## Results for crystals with the zinc-blende structure: band gaps

I used PySCF with PBEsol0 to calculate the band gaps for 6 crystals with the zinc-blende structure. The table gives the values I obtained. All structures were taken from an earlier relaxation with PBE. The column with the mean atomic mass only depends on the formula, so it is not a calculated result.

| crystal | mean atomic mass (u) | band gap (eV) |
|---|---|---|
| AlN | 20.49 | 5.17 |
| GaN | 41.87 | 3.27 |
| GaP | 50.35 | 2.91 |
| AlAs | 50.95 | 2.71 |
| RuSi | 64.58 | 1.33 |
| InN | 64.41 | 0.85 |

I found the largest band gap for AlN, at 5.17 eV, while the smallest belongs to InN, at 0.85 eV. In general I found that a larger band gap goes together with a lower mean atomic mass, but not in every case. An example that breaks the pattern is RuSi compared with InN. Its band gap (1.33 eV) is larger than that of InN (0.85 eV), and still its mean atomic mass (64.58 u) is higher than the 64.41 u of InN.